The table summarizes LAK results from VASP 6.6.1 for the electron affinity, ionisation energy and band gap of 7 films with (11-20) faces. We used crystal structures relaxed earlier with HSE06.

| crystal | crystal structure | film | electron affinity (eV) | ionisation energy (eV) | band gap (eV) |
|---|---|---|---|---|---|
| MgZn2P2(11-20) | P-3m1 | 9.8 Å | 3.748 | 4.89 | 1.14 |
| AlBN2(11-20) | R3m | 4.3 Å | 3.304 | 5.00 | 1.70 |
| ZnAlSbTe(11-20) | R3m | 4.3 Å | 3.282 | 5.41 | 2.13 |
| AlCdAsSe(11-20) | R3m | 8.2 Å | 3.608 | 5.85 | 2.24 |
| Hf2CN4(11-20) | P-3m1 | 8.8 Å | 2.966 | 5.23 | 2.26 |
| ZnAlAsSe(11-20) | R3m | 8.0 Å | 3.462 | 5.92 | 2.46 |
| GaSiO3(11-20) | P-31m | 9.4 Å | 3.638 | 7.69 | 4.05 |

There is a general trend for the band gap to be larger where the ionisation energy is higher. Still, there are departures from the trend, such as ZnAlSbTe(11-20) and Hf2CN4(11-20). Here ZnAlSbTe(11-20) has the higher ionisation energy, at 5.41 eV against 5.23 eV, while its band gap is smaller, at 2.13 eV against 2.26 eV. Among these crystals, GaSiO3(11-20) has the largest band gap at 4.05 eV, while MgZn2P2(11-20) has the smallest at 1.14 eV.